This entry covers 8 crystals that contain tantalum. Their effective electron mass and band gap come from PBE calculations run in VASP. All calculations start from structures that had already been relaxed with PBEsol.

```
crystal	structure	electron mass (mₑ)	band gap (eV)
ScTaO4	C2/m	0.9	3.62
Ba5Ta2Nb2O15	P-3m1	0.8	3.22
BaSr4Ta2Nb2O15	P3m1	0.8	3.20
Sr5Ta2Nb2O15	P-3m1	0.7	3.18
TaAl2SbO8	Cm	0.6	2.92
BaSrScTaO6	P4_2/mmc	0.5	3.17
TaSbO5	Cmcm	0.4	1.26
Na2TaNbO6	P4/m	0.4	1.99
```

Crystals with a larger effective electron mass mostly have a larger band gap as well. TaAl2SbO8 and BaSrScTaO6 go against this: TaAl2SbO8 has an effective electron mass of 0.6 mₑ and BaSrScTaO6 one of 0.5 mₑ, but the band gap is 2.92 eV for TaAl2SbO8 and 3.17 eV for BaSrScTaO6, so that of TaAl2SbO8 is smaller.